Below are calculated longitudinal speed of sound and Debye temperature for 17 crystals of space group R3. The calculations used MACE-MPA-0 and ran in MACE. The mean atomic mass is simply worked out from the chemical formula, not from the calculations.

| crystal | longitudinal speed of sound (km/s) | elastic Debye temperature (K) | mean atomic mass (u) |
|---|---|---|---|
| SrHfFe2O6 | 5.76 | 427.7 | 47.38 |
| NaTa2AgO6 | 5.39 | 427.3 | 58.88 |
| Pt3RuSi3Ge | 4.08 | 195.7 | 105.40 |
| ScAlGaBiO6 | 5.92 | 475.0 | 44.66 |
| FeNi2TeO6 | 6.75 | 497.7 | 39.68 |
| LiHgAs3O6 | 2.92 | 177.9 | 48.03 |
| Y3InO6 | 6.29 | 441.6 | 47.75 |
| LuSc2AlO6 | 7.11 | 575.8 | 38.79 |
| LaSc2GaO6 | 6.55 | 493.0 | 39.45 |
| HfTiAlCuO6 | 6.32 | 482.6 | 41.29 |
| ZnGeSn2O6 | 5.63 | 393.5 | 47.14 |
| BaAl2SnO6 | 6.32 | 494.0 | 40.60 |
| Ti3AlO6 | 8.10 | 569.5 | 26.66 |
| InFeBi2O6 | 4.23 | 297.4 | 68.46 |
| K2BiSbO6 | 4.46 | 307.5 | 50.49 |
| La2MnCdO6 | 5.27 | 339.9 | 54.12 |
| Na2VBiO6 | 4.78 | 336.3 | 40.19 |

Ti3AlO6 has the highest longitudinal speed of sound in the table, at 8.10 km/s. LiHgAs3O6 has the lowest, at 2.92 km/s. Crystals with a higher longitudinal speed of sound mostly have a higher Debye temperature as well. The rule is not strict, though. The tendency does not hold for Y3InO6 and ScAlGaBiO6. With 6.29 km/s against 5.92 km/s, Y3InO6 has the higher longitudinal speed of sound, but with 441.6 K against 475.0 K, its Debye temperature is lower. The 5 crystals that contain aluminium have a mean longitudinal speed of sound of 6.75 km/s. The others average 5.18 km/s.